Films that contain lithium: calculated band gap, mean nearest-neighbour distance, ionisation energy and electron affinity

Calculations with PBE in VASP supply the band gap, mean nearest-neighbour distance, ionisation energy and electron affinity of the 15 films that contain lithium gathered in the following table.

| crystal | crystal structure | film | band gap (eV) | mean nearest-neighbour distance (Å) | ionisation energy (eV) | electron affinity (eV) |
|---|---|---|---|---|---|---|
| Li2AgSb(100) | Cmcm | 8.1 Å | 0.5 | 2.75 | 3.4 | 3.0 |
| Li3Sb(110) | Fm-3m | 13.9 Å | 1.0 | 2.75 | 3.9 | 2.8 |
| Li2CrO3(001) | C2/c | 9.3 Å | 0.5 | 1.82 | 3.9 | 3.4 |
| Li2O(111) | antifluorite | 5.3 Å | 2.8 | 1.99 | 3.9 | 1.1 |
| LiZnN(110) | half-Heusler | 5.2 Å | 0.7 | 2.06 | 4.1 | 3.4 |
| Li2ZnCdP2(11-20) | R3m | 4.2 Å | 1.4 | 2.45 | 4.2 | 2.8 |
| LiO(11-20) | P6_3/mmc | 7.9 Å | 1.9 | 1.75 | 4.5 | 2.7 |
| Li2S(111) | antifluorite | 6.6 Å | 3.5 | 2.43 | 4.7 | 1.2 |
| LiSbSe2(010) | Cm | 11.4 Å | 0.6 | 2.61 | 5.0 | 4.3 |
| LiNO2(100) | Imm2 | 9.9 Å | 2.6 | 1.45 | 6.4 | 3.8 |
| LiBO2(110) | I-42d | 6.0 Å | 5.4 | 1.54 | 6.4 | 1.1 |
| Li2TaSbO6(11-20) | R-3 | 5.2 Å | 2.5 | 1.92 | 6.6 | 4.1 |
| LiTaO3(11-20) | R3c | 10.4 Å | 3.5 | 1.91 | 6.6 | 3.2 |
| LiCl(10-10) | – | 14 Å, Cl at the surface | 5.8 | 2.33 | 7.5 | 1.7 |
| Li2TaNbO6(010) | Amm2 | 10.0 Å | 3.0 | 1.90 | 7.5 | 4.5 |

Broadly, the ionisation energy and the band gap move in the same direction: the higher the one, the larger the other, with some exceptions. An exception appears with LiSbSe2(010) and Li2O(111). Although LiSbSe2(010) has the higher ionisation energy (5.0 eV against 3.9 eV), its band gap of 0.6 eV is smaller than the 2.8 eV of Li2O(111). The 4 crystals that contain antimony have a mean band gap of 1.1 eV, the others one of 2.8 eV.